### Band gap and effective electron mass of crystals of four elements

The table below lists the band gap and effective electron mass of 10 crystals of four elements, calculated with PBE in CP2K. Prior to these calculations, the geometries were relaxed using another method, r2SCAN+rVV10.

| crystal | structure | band gap (eV) | electron mass (mₑ) |
|---|---|---|---|
| Mg5CdPb6O12 | I4mm | 1.2 | 0.3 |
| Ca2TaBiO6 | Pmm2 | 1.4 | 2.0 |
| GeBiSb3S7 | P3m1 | 0.5 | 0.2 |
| TaPb2BiO6 | Pmm2 | 1.3 | 0.5 |
| MgCd2Pb3O6 | Imm2 | 0.3 | 0.3 |
| SnBiSbTe4 | C2/m | 0.4 | 0.1 |
| Sr2TaBiO6 | Pmm2 | 1.7 | 2.6 |
| GeBiSb3Te7 | P3m1 | 0.3 | 0.1 |
| PtSn2Se3S3 | Cm | 0.9 | 0.7 |
| MgCdPb2O4 | I4mm | 0.3 | 0.3 |

On the whole, effective electron mass increases along with band gap: where the band gap is larger, the effective electron mass is usually larger too. An exception is found for GeBiSb3S7 and MgCd2Pb3O6: GeBiSb3S7 has the larger band gap of the two (0.5 eV against 0.3 eV), yet its effective electron mass is smaller (0.2 mₑ against 0.3 mₑ). Averaged over the 3 crystals that contain tantalum, the effective electron mass comes to 1.7 mₑ, while the other crystals give a mean of 0.3 mₑ.